# Work function and mean nearest-neighbour distance calculated for films that contain calcium

Using GPAW, we computed the work function and mean nearest-neighbour distance of 16 films that contain calcium at the PBEsol level. The results are listed in the table.

| crystal | crystal structure | film | work function (eV) | mean nearest-neighbour distance (Å) |
|---|---|---|---|---|
| Ca5Mg2(110) | – | 14 Å, Mg at the surface | 3.4 | 3.43 |
| Ca2Sb(100) | I4/mmm | 7.1 Å | 3.0 | 3.17 |
| CaLaBi4(001) | – | 9 Å, La at the surface | 3.6 | 3.13 |
| CaIn2Cd3Au6(110) | – | 7 Å, In at the surface | 4.5 | 2.90 |
| Ca2GaSb(010) | Amm2 | 4.6 Å | 3.2 | 2.86 |
| CaMg2Cd3Au6(110) | – | 7 Å, Mg at the surface | 4.4 | 2.85 |
| Ca3Y2Si5(001) | – | 10 Å, Y at the surface | 3.3 | 2.73 |
| CaGe2(10-10) | P6_3mc | 10.4 Å | 3.6 | 2.64 |
| CaSi2(11-20) | – | 8 Å, Ca at the surface | 3.9 | 2.62 |
| CaCdSi4(11-20) | – | 8 Å, Cd at the surface | 4.8 | 2.62 |
| CaYAl4Si4(11-20) | – | 8 Å, Y at the surface | 4.0 | 2.58 |
| CaBe2Ge2(110) | P4/nmm | 6.0 Å | 4.2 | 2.47 |
| Ba4Ca6N5(11-20) | – | 9 Å, Ba at the surface | 2.0 | 2.35 |
| Ca2CuO3(001) | – | 12 Å, Ca at the surface | 2.8 | 2.06 |
| CaMgCuO3(001) | – | 12 Å, Mg at the surface | 4.0 | 2.02 |
| Ca5Ge2C3O5(100) | – | 9 Å, Ge at the surface | 4.0 | 1.77 |

Within this set, the work function and the mean nearest-neighbour distance show no clear relation to each other. Among the crystals considered, CaCdSi4(11-20) has the largest work function (4.8 eV), whereas Ba4Ca6N5(11-20) has the smallest work function (2.0 eV).